### Computed minimum direct gaps for crystals of two elements

The table lists the minimum direct gaps of 10 crystals of two elements, calculated with LDA+SOC in GPAW. Before the property calculations, each structure was relaxed with PBEsol. The mean atomic mass is not a calculated result but follows from the chemical formula.

```
crystal    structure  mean atomic mass (u)  minimum direct gap (eV)
CsBr       CsCl type                 106.4                     4.03
CsCl       CsCl type                  84.2                     4.97
SrSe2         I4/mcm                  81.9                     1.36
InCl            Cmcm                  75.1                     1.05
ZnSe     zinc blende                  72.2                     0.99
HfO2        fluorite                  70.2                     3.65
SrS2          I4/mcm                  50.6                     1.76
NaP3            R-3m                  29.0                     0.75
ScF3       ReO3 type                  25.5                     6.65
NaN3            R-3m                  16.3                     4.33
```

Of all entries, ScF3 has the largest minimum direct gap, at 6.65 eV, and NaP3 the smallest minimum direct gap, at 0.75 eV. Within these crystals, the minimum direct gap gives little guide to the mean atomic mass.